Bulk modulus, transverse speed of sound and entropy at 298 K of crystals of space group C2

Here 9 crystals of space group C2 appear with their bulk modulus, transverse speed of sound and entropy at 298 K, each computed with PET-OMAD-S using UPET 0.3.1.

| crystal | bulk modulus (GPa) | transverse speed of sound (km/s) | entropy at 298 K (J/(K·mol of atoms)) |
|---|---|---|---|
| TeSe | 29.1 | 1.983 | 43.6 |
| LaYNb2O8 | 130.6 | 2.971 | 20.7 |
| Ta4As3P | 185.8 | 2.789 | 29.5 |
| TaNb3P4 | 182.9 | 3.532 | 23.4 |
| TeSe5 | 29.1 | 2.018 | 41.1 |
| Ta3NbP4 | 195.6 | 3.213 | 24.6 |
| YScSi2O7 | 144.9 | 4.018 | 16.2 |
| ScInSi2O7 | 159.9 | 3.936 | 16.3 |
| Ta4AsP3 | 197.4 | 2.990 | 26.6 |

The transverse speed of sound ranges from 1.983 km/s for TeSe to 4.018 km/s for YScSi2O7. The table shows a tendency for the entropy at 298 K to decrease as the transverse speed of sound increases. Ta3NbP4 breaks the pattern relative to LaYNb2O8. Its transverse speed of sound is higher (3.213 km/s against 2.971 km/s), and still its entropy at 298 K is higher (24.6 J/(K·mol of atoms) against 20.7 J/(K·mol of atoms)).